The table below gives the distance to the site's neighbours, change in volume per atom and density of states near the Fermi level of 7 point defects in crystals that contain titanium, as calculated with revPBE in GPAW 26.7.0.

<table>
<tr><th>crystal</th><th>crystal structure</th><th>defect</th><th>mean distance to neighbours (Å)</th><th>change in volume (%)</th><th>DOS within 0.4 eV of the Fermi level (states/eV per atom)</th></tr>
<tr><td>TiRh2W</td><td>P4/mmm</td><td>25% Mo</td><td>2.7809</td><td>-0.255</td><td>0.920</td></tr>
<tr><td>TiSiGe</td><td>P2</td><td>25% Sc</td><td>2.9654</td><td>3.771</td><td>0.453</td></tr>
<tr><td>Ti3CN2</td><td>P-3m1</td><td>25% B</td><td>2.2444</td><td>3.004</td><td>0.362</td></tr>
<tr><td>TiMoN2</td><td>P-6m2</td><td>25% C, +0.8% biaxial strain in the (0001) plane</td><td>2.1746</td><td>0.284</td><td>0.455</td></tr>
<tr><td>TiAl</td><td>P4/mmm</td><td>25% B</td><td>2.7728</td><td>-8.625</td><td>0.812</td></tr>
<tr><td>ZrTiRuN3</td><td>P3m1</td><td>16.7% S</td><td>2.8004</td><td>12.649</td><td>0.354</td></tr>
<tr><td>Ti2Sn</td><td>P6_3/mmc</td><td>25% In</td><td>2.9729</td><td>0.295</td><td>1.012</td></tr>
</table>

The density of states near the Fermi level ranges from 0.354 states/eV per atom for ZrTiRuN3 with 16.7% S to 1.012 states/eV per atom for Ti2Sn with 25% In. A tendency is apparent: the density of states near the Fermi level is mostly lower in those crystals where the change in volume per atom is larger. An exception is found in Ti2Sn with 25% In and TiAl with 25% B. The change in volume per atom of Ti2Sn with 25% In is larger (0.295 % against -8.625 %), but its density of states near the Fermi level, at 1.012 states/eV per atom, is higher than that of TiAl with 25% B, at 0.812 states/eV per atom. The mean density of states near the Fermi level is 0.390 states/eV per atom for the 3 crystals that contain nitrogen, as against 0.799 states/eV per atom for the rest of the table.